# Crystals of space group Cm: calculated effective electron mass and band gap

The table lists the effective electron mass and band gap of 19 crystals of space group Cm, calculated with mBJ in VASP 6.6.1. The crystal structures had been relaxed beforehand with r2SCAN. The mean atomic mass follows from the formula alone and was not calculated.

| crystal | electron mass (mₑ) | band gap (eV) | mean atomic mass (u) |
|---|---|---|---|
| Bi3AsTe5Se | 0.169 | 0.81 | 142 |
| In4Te5O | 0.231 | 1.40 | 111 |
| MgPb4Se2S3 | 0.285 | 1.33 | 111 |
| Ga3In4Sb4As3 | 0.036 | 0.42 | 99 |
| Al3GaIn2Sb5As | 0.079 | 0.90 | 89 |
| In6SbAsP4 | 0.083 | 0.88 | 84 |
| Si5Ge3Sn2 | 0.263 | 0.61 | 60 |
| YScIn4N6 | 0.421 | 2.37 | 56 |
| Y2In3BN6 | 0.335 | 1.58 | 51 |
| TaNb3N4O4 | 1.558 | 2.45 | 48 |
| NaLiY2S4 | 0.612 | 2.60 | 42 |
| MgZn6CdO8 | 0.343 | 2.60 | 41 |
| AlGa7N8 | 0.253 | 3.30 | 39 |
| MgZn7O8 | 0.349 | 2.87 | 38 |
| Ga3AlN4 | 0.268 | 3.50 | 37 |
| ScAlGa2O6 | 0.481 | 5.07 | 31 |
| MgZnO2 | 0.411 | 3.91 | 30 |
| Mg2SiSnO6 | 0.600 | 3.91 | 29 |
| InB5N6 | 0.705 | 1.42 | 21 |

Crystals with a larger effective electron mass tend to have a lower mean atomic mass. Comparing YScIn4N6 with Ga3AlN4 gives a counterexample. The effective electron mass of YScIn4N6 (0.421 mₑ) exceeds that of Ga3AlN4 (0.268 mₑ), while the mean atomic mass of YScIn4N6 (56 u) is higher than that of Ga3AlN4 (37 u). With 1.558 mₑ, TaNb3N4O4 shows the largest effective electron mass of the crystals listed, whereas Ga3In4Sb4As3 shows the smallest effective electron mass, 0.036 mₑ.